# Results for crystals that contain oxygen: band gap and density

Calculated band gap and density are given for 7 crystals that contain oxygen. The calculations used PBEsol and were run in VASP.

```
crystal	band gap (eV)	density (g/cm³)
Li2GaRhO4 (P-3m1)	0.5	4.622
LaAlO3 (Cmcm)	4.4	4.893
CaHf2ZnO4F4 (Cm)	4.0	7.185
GaI3O9 (P6_3)	3.1	5.371
VMn3Cu2O8 (R-3m)	0.0	5.688
La2PtSnO6 (R-3)	0.0	8.401
ZrHfZn2O6 (R3)	3.6	7.158
```

In these data the density is not a useful indicator of the band gap. In this table the density is highest for La2PtSnO6 and lowest for Li2GaRhO4, with values of 8.401 g/cm³ and 4.622 g/cm³.